Table of maximum atomic spin moment and formation energy for crystals of space group I4/mcm

Here are maximum atomic spin moment and formation energy for 10 crystals of space group I4/mcm. The calculations used PBE+U and were carried out in VASP. Unlike the other columns, the mean atomic mass needs no calculation. It is fixed by the formula.

```json
[
  {"crystal": "Eu5Au2Bi", "max. spin moment of an atom (μB)": 6.81, "mean atomic mass (u)": 170, "formation energy (eV/atom)": -0.716},
  {"crystal": "EuTl4Te3", "max. spin moment of an atom (μB)": 6.75, "mean atomic mass (u)": 169, "formation energy (eV/atom)": -0.800},
  {"crystal": "Gd3Ag4Ge", "max. spin moment of an atom (μB)": 6.97, "mean atomic mass (u)": 122, "formation energy (eV/atom)": -0.332},
  {"crystal": "EuCo9Ge4", "max. spin moment of an atom (μB)": 6.71, "mean atomic mass (u)": 69, "formation energy (eV/atom)": -0.202},
  {"crystal": "Ba3FeO4F", "max. spin moment of an atom (μB)": 4.14, "mean atomic mass (u)": 61, "formation energy (eV/atom)": -2.882},
  {"crystal": "Ba2SrVO5", "max. spin moment of an atom (μB)": 0.95, "mean atomic mass (u)": 55, "formation energy (eV/atom)": -2.886},
  {"crystal": "MnPtF4", "max. spin moment of an atom (μB)": 4.70, "mean atomic mass (u)": 54, "formation energy (eV/atom)": -2.021},
  {"crystal": "SrAl2Ni2O6", "max. spin moment of an atom (μB)": 1.76, "mean atomic mass (u)": 32, "formation energy (eV/atom)": -2.191},
  {"crystal": "Ca3CoO4F", "max. spin moment of an atom (μB)": 2.96, "mean atomic mass (u)": 29, "formation energy (eV/atom)": -2.868},
  {"crystal": "Na4FeCuF8", "max. spin moment of an atom (μB)": 3.80, "mean atomic mass (u)": 26, "formation energy (eV/atom)": -2.598}
]
```

The formation energies mostly follow the maximum atomic spin moments. A crystal with a larger maximum atomic spin moment usually has a higher formation energy. Compare Ba3FeO4F with SrAl2Ni2O6. The maximum atomic spin moment of Ba3FeO4F, 4.14 μB, is larger than the 1.76 μB of SrAl2Ni2O6. The formation energy of Ba3FeO4F, −2.882 eV/atom, is lower than the −2.191 eV/atom of SrAl2Ni2O6. This goes against the tendency. The formation energy ranges from −2.886 eV/atom for Ba2SrVO5 to −0.202 eV/atom for EuCo9Ge4.